**Computed values of lattice parameter a and band gap for crystals with the wurtzite structure**

Listed here are the lattice parameter a and band gap of 13 crystals with the wurtzite structure, each value calculated with r2SCAN+SOC in the unnamed plane-wave code.

```
crystal  a (Å)  band gap (eV)
AlN      3.107          4.879
GeC      3.220          2.690
GaN      3.183          2.349
CdS      4.163          1.621
LaN      4.154          1.442
CdSe     4.339          0.992
CdTe     4.632          0.950
AcN      4.265          0.287
GeSn     4.318          0.000
GaSn     4.117          0.000
InSb     4.623          0.000
TaN      3.133          0.000
WN       2.896          0.000
```

No crystal here has a lattice parameter a above that of CdTe (4.632 Å) or below that of WN (2.896 Å). Knowing the band gap of a crystal in this table tells little about its lattice parameter a. Separating out the 6 crystals that contain nitrogen gives a mean lattice parameter a of 3.456 Å for them and 4.202 Å for the rest. The lattice parameter a grows steadily as the changing element moves down its group (CdS 4.163 Å, CdSe 4.339 Å, CdTe 4.632 Å).